**Crystals of space group Pnma: maximum atomic spin moment, formation energy and volume per atom**

This brief collects calculated values of maximum atomic spin moment, formation energy and volume per atom for 11 crystals of space group Pnma. All calculations were done with PBE in VASP 6.6.1.

```
crystal     max. spin moment of an atom (μB)  formation energy (eV/atom)  volume per atom (Å³)
VOsC2                                    0.0                        0.36                  10.2
SrCo4C                                   1.4                        0.14                  13.1
MnNiAs                                   3.3                       -0.24                  13.4
TaCoSi2                                  0.0                       -0.34                  13.7
FeCoPd4                                  3.1                       -0.04                  14.2
Hf3FeSi3                                 0.0                       -0.77                  16.1
MnZn3RuSn2                               2.8                       -0.05                  17.1
Sc3NiGe3                                 0.0                       -0.79                  17.8
LaAlNi                                   0.0                       -0.53                  20.0
BaCoGe2                                  0.0                       -0.41                  23.8
BaCoSb                                   1.4                       -0.45                  30.7
```

Among these crystals, VOsC2 has the highest formation energy (0.36 eV/atom) and Sc3NiGe3 the lowest (-0.79 eV/atom). In most cases, a crystal whose volume per atom is larger has a lower formation energy. For BaCoGe2 and Hf3FeSi3, the relation is reversed. The volume per atom of BaCoGe2 is larger (23.8 Å³ against 16.1 Å³), but its formation energy is higher (-0.41 eV/atom against -0.77 eV/atom). On average, the formation energy is -0.52 eV/atom for the 3 crystals that contain nickel, and -0.20 eV/atom for the rest.